Calculated maximum gap near the Fermi level, defect formation energy and maximum atomic spin moment of point defects in crystals that contain nitrogen

Below are the maximum gap near the Fermi level, defect formation energy and maximum atomic spin moment of 11 point defects in crystals that contain nitrogen. They were calculated, not measured. The method was PBEsol, and the program was Quantum ESPRESSO 7.5.

```
crystal     crystal structure                                      defect  max. gap near the Fermi level (eV)  defect formation energy (eV)  max. spin moment of an atom (μB)
ZnSiN2                   R-3m                 N vacancy, cell of 27 atoms                               2.043                          3.82                              0.03
CaLiN                    Pnma         Ca-on-Li antisite, cell of 24 atoms                               1.442                          1.76                              0.03
InAlN2                   P3m1            N interstitial, cell of 37 atoms                               0.429                          2.89                              0.21
Ge3N4                  P6_3/m            N interstitial, cell of 29 atoms                               0.323                          4.49                              0.21
ScAl2In3N6                 Cm            N interstitial, cell of 37 atoms                               0.329                          2.57                              0.26
LiMgN                    Pnma                Mg vacancy, cell of 23 atoms                               2.193                          3.92                              0.30
GaAlN2                  P-4m2                Ga vacancy, cell of 31 atoms                               2.104                          7.62                              0.44
AlGa2N3                 I-4m2                Ga vacancy, cell of 29 atoms                               1.875                          7.56                              0.45
Ga5InN6                    Cm  Ga vacancy (site 5 of 5), cell of 35 atoms                               0.803                          7.53                              0.46
Al2Ga2InN5                 Cm  Ga vacancy (site 2 of 2), cell of 29 atoms                               1.131                          7.43                              0.48
Al2In5N7                   C2                Al vacancy, cell of 27 atoms                               0.325                          9.41                              0.49
```

The 4 crystals that contain gallium have a mean maximum atomic spin moment of 0.46 μB. The others have a mean of 0.22 μB. In most pairs of crystals, the one with the higher defect formation energy also has the larger maximum atomic spin moment. An exception appears with the Ga vacancy in GaAlN2 and the Ga vacancy in Al2Ga2InN5. With 7.62 eV, the Ga vacancy in GaAlN2 has the higher defect formation energy, while the Ga vacancy in Al2Ga2InN5 has 7.43 eV. The maximum atomic spin moment of the Ga vacancy in GaAlN2, 0.44 μB, is smaller than the 0.48 μB of the Ga vacancy in Al2Ga2InN5. Defect charge: neutral. Reference for exchanged atoms: the pure elements.